A table of formation energy and volume per atom for crystals of space group R3m that contain carbon

Here we present formation energy and volume per atom for 10 crystals of space group R3m that contain carbon, all calculated with SevenNet-l3i5 in SevenNet.

```
crystal     formation energy (eV/atom)  volume per atom (Å³)
ZrTiC                            −0.66                 15.57
Si3GeSn2C4                        0.40                 14.65
TiZnSeC                           0.02                 19.08
TiMoCN                           −0.75                 10.21
GeSn2C                            0.40                 20.47
Zn2Si2C3                          0.38                 11.27
Hf2Nb2VC5                        −0.69                 11.39
In2CO                            −0.18                 16.98
HfVSiC                           −0.68                 13.47
GePb2C                            0.98                 26.24
```

The formation energy ranges from −0.75 eV/atom for TiMoCN to 0.98 eV/atom for GePb2C. The volume per atom and the formation energy broadly rise together: where the volume per atom is larger, the formation energy is mostly higher. The trend does not hold for ZrTiC and Zn2Si2C3. Although ZrTiC has the larger volume per atom (15.57 Å³ versus 11.27 Å³), its formation energy of −0.66 eV/atom is lower than the 0.38 eV/atom of Zn2Si2C3. We see the same departure for TiZnSeC compared with Si3GeSn2C4. The volume per atom is larger for TiZnSeC (19.08 Å³ against 14.65 Å³), yet the formation energy is lower for TiZnSeC (0.02 eV/atom against 0.40 eV/atom). A similar volume per atom does not mean a similar formation energy: Zn2Si2C3 and Hf2Nb2VC5 have 11.27 Å³ and 11.39 Å³, but 0.38 eV/atom and −0.69 eV/atom.